# Calculated mean nearest-neighbour distance and density of crystals of space group P4/mmm

For 18 crystals of space group P4/mmm, we calculated the mean nearest-neighbour distance and density with WC, using GPAW. The results are collected in the table below. The mean atomic mass is not produced by the calculations but is fixed by the formula.

```
crystal    mean nearest-neighbour distance (Å)  density (g/cm³)  mean atomic mass (u)
AuPd                                    2.8251             15.7                151.69
FePt                                    2.6685             15.4                125.46
Sb                                      3.0503              7.0                121.76
TiRh2W                                  2.7174             12.5                109.38
Sn2TeS                                  3.0234              6.0                 99.27
Ti2InW                                  2.7601              9.6                 98.60
Sr2TeSe                                 3.2104              4.8                 95.45
Sn2SeS                                  2.9209              5.8                 87.11
ZrGa5Co                                 2.5484              7.5                 71.25
LaYN2                                   2.5337              6.5                 63.96
HfSF2                                   2.1533              5.0                 62.14
CsZn4P3                                 2.5650              4.9                 60.92
SrCa2SbN                                2.6503              4.2                 60.71
CrFe3                                   2.4290              8.2                 54.88
LaAl2BiO6                               2.0393              7.7                 49.78
Al2Cu                                   2.4964              4.1                 39.17
LaYAl2O6                                2.0098              6.0                 37.78
Na2Mg3P2S                               2.6181              2.3                 26.61
```

The mean nearest-neighbour distance ranges from 2.0098 Å for LaYAl2O6 to 3.2104 Å for Sr2TeSe. On the whole, the mean nearest-neighbour distance rises with the mean atomic mass. One exception is given by HfSF2 and Na2Mg3P2S: the mean atomic mass is higher for HfSF2 (62.14 u) than for Na2Mg3P2S (26.61 u), while the mean nearest-neighbour distance is smaller for HfSF2 (2.1533 Å) than for Na2Mg3P2S (2.6181 Å).